**Calculated effective hole mass and band gap of crystals of space group P3m1**

Here we collect calculated effective hole mass and band gap for 7 crystals of space group P3m1. The calculations used r2SCAN and were run in VASP 6.6.1. Structural relaxation was done beforehand with PBE.

| crystal | hole mass (mₑ) | band gap (eV) |
|---|---|---|
| Al2GaSb2As | 0.1 | 0.452 |
| Na3Li3Bi2 | 0.2 | 0.617 |
| GaInP2 | 0.2 | 0.963 |
| Al3SbAs2 | 0.2 | 1.046 |
| ScGaBN3 | 0.7 | 2.500 |
| Sc2AlInN4 | 0.8 | 2.316 |
| ScAl3N4 | 1.4 | 3.405 |

Crystals with a larger band gap mostly have a larger effective hole mass as well, though this is a tendency and not a strict rule. The trend does not hold for ScGaBN3 and Sc2AlInN4. The band gap is 2.500 eV for ScGaBN3 and 2.316 eV for Sc2AlInN4, while the effective hole mass is 0.7 mₑ and 0.8 mₑ respectively, so the effective hole mass of ScGaBN3 is smaller. ScAl3N4 has the largest band gap in the table (3.405 eV), and Al2GaSb2As the smallest (0.452 eV).